## The mean nearest-neighbour distance and density of crystals of four elements

For this part of the work we calculated the mean nearest-neighbour distance and density of 10 crystals of four elements, using PBE+D3(BJ) as implemented in VASP, and the results are collected in the table below. The mean atomic mass depends only on the formula, so it is not an outcome of the calculations.

```
crystal      structure  mean nearest-neighbour distance (Å)  mean atomic mass (u)  density (g/cm³)
TaMoTe3S          P3m1                                2.646                115.29              8.3
HfNbTe2Se2        P3m1                                2.698                114.09              7.6
AlIn3Sb3As          Pm                                2.683                101.46              5.3
Ge2SnSe3S3        P31m                                2.509                 66.34              5.0
ZrSnTeS3          P3m1                                2.634                 72.29              5.0
Ga4In2Se3S3         Cm                                2.423                 70.14              4.8
ZnCoAsCl            Cm                                2.348                 58.67              4.6
NbSbI4Cl4         Cmmm                                2.572                 86.41              4.6
NaLiNbS2          P3m1                                2.498                 37.39              3.4
Li3AlGa2S6          C2                                2.325                 31.63              2.8
```

Among these crystals, HfNbTe2Se2 has the largest mean nearest-neighbour distance, at 2.698 Å, while Li3AlGa2S6 has the smallest, at 2.325 Å. There is a general tendency for the mean nearest-neighbour distance to be larger where the mean atomic mass is higher, even if not every crystal follows it. The comparison between TaMoTe3S and HfNbTe2Se2 runs the other way. Although the mean atomic mass of TaMoTe3S is higher, at 115.29 u against 114.09 u, its mean nearest-neighbour distance is smaller, at 2.646 Å against 2.698 Å.